Results for crystals of space group P3m1 that contain nitrogen: formation energy, maximum zone-centre phonon frequency without LO shift and minimum optical phonon frequency

For 9 crystals of space group P3m1 that contain nitrogen, we calculated the formation energy, maximum zone-centre phonon frequency without LO shift and minimum optical phonon frequency with SevenNet-0, using SevenNet. The results are collected in the table.

| crystal | formation energy (eV/atom) | max. phonon at Γ, no LO shift (cm⁻¹) | min. optical phonon at Γ (cm⁻¹) |
|---|---|---|---|
| AlIn2AsN2 | -0.24 | 673 | 31 |
| ZrHfVN3 | -1.46 | 542 | 44 |
| ScGaIn4N6 | -0.30 | 620 | 48 |
| MgCdNF | -0.96 | 524 | 56 |
| GaBiN2 | 0.23 | 551 | 57 |
| ZrHfTaN3 | -1.48 | 510 | 58 |
| AlGaAsN | -0.26 | 600 | 89 |
| ZrHfNbN3 | -1.49 | 523 | 91 |
| AlB3P2N2 | -0.49 | 871 | 116 |

On the whole, the formation energy rises with the maximum zone-centre phonon frequency without LO shift: where the maximum zone-centre phonon frequency without LO shift is higher, the formation energy is mostly higher too. One exception is AlB3P2N2, whose maximum zone-centre phonon frequency without LO shift of 871 cm⁻¹ is higher than the 551 cm⁻¹ of GaBiN2, whilst its formation energy, -0.49 eV/atom, is lower than 0.23 eV/atom. Averaged over the 3 crystals that contain zirconium, the formation energy comes to -1.48 eV/atom. The other crystals average -0.34 eV/atom.